## Results for crystals of four elements: formation energy and bulk modulus

For 12 crystals of four elements, the table shows the formation energy and bulk modulus. These were obtained from PET-OMat-S calculations in UPET.

\begin{tabular}{lrr}
\hline
crystal & formation energy (eV/atom) & bulk modulus (GPa) \\
\hline
Cs4AuRhC4 (P-3m1) & 0.11 & 30 \\
MnFe2Ni8Pt (Pmm2) & -0.13 & 169 \\
Co2Sb2PS (Pm) & -0.31 & 119 \\
MgBe4CdTe6 (P3) & -0.41 & 46 \\
NaYNi4Si2 (P-6m2) & -0.44 & 62 \\
Mg3ZnC4N8 (C2) & -0.52 & 62 \\
CaCoNiSi2 (I-4m2) & -0.62 & 104 \\
Al3NiCuRh (Amm2) & -0.65 & 152 \\
ScGaInN3 (Cm) & -0.70 & 139 \\
Ti3Al3RhRu5 (P4mm) & -0.77 & 197 \\
Cs2HfPCl (P-6m2) & -0.80 & 27 \\
Ta3Nb3Co2S12 (P321) & -1.00 & 80 \\
\hline
\end{tabular}

In this table, the bulk modulus and the formation energy show no clear relation.